# A table of formation energy, mean nearest-neighbour distance and band gap for crystals of space group Cm

Here we compare 14 crystals of space group Cm by their formation energy, mean nearest-neighbour distance and band gap. Every value comes from an r2SCAN calculation in VASP.

```
crystal        formation energy (eV/atom)  mean nearest-neighbour distance (Å)  band gap (eV)
InB2Bi2As                           0.469                                2.290           0.00
WSiSn                               0.237                                2.663           0.00
Hg4Te2SeS                          -0.177                                2.683           0.00
W2Si3Ge                            -0.179                                2.599           0.00
MnGeSb2TeSe4                       -0.304                                2.626           0.00
NbMoAs4                            -0.430                                2.588           0.00
AlGa4P4N                           -0.524                                2.190           0.58
Cd4Te3S                            -0.589                                2.698           0.82
Al8In2As5P5                        -0.614                                2.412           1.47
VCrB2                              -0.649                                1.976           0.00
HfTi7Si8                           -0.796                                2.483           0.00
Cs3P2Br7Cl2                        -1.283                                2.702           1.99
Mg3Zn2Se2S3                        -1.301                                2.398           2.92
Ba4Y2ScGaSe10                      -2.074                                2.780           1.47
```

- The highest formation energy belongs to InB2Bi2As (0.469 eV/atom) and the lowest to Ba4Y2ScGaSe10 (-2.074 eV/atom).
- The table shows an opposing tendency: a higher formation energy usually goes with a smaller band gap.
- The trend does not hold for AlGa4P4N and HfTi7Si8. The formation energy of AlGa4P4N (-0.524 eV/atom) exceeds that of HfTi7Si8 (-0.796 eV/atom), while the band gap of AlGa4P4N (0.58 eV) is larger than the 0.00 eV of HfTi7Si8.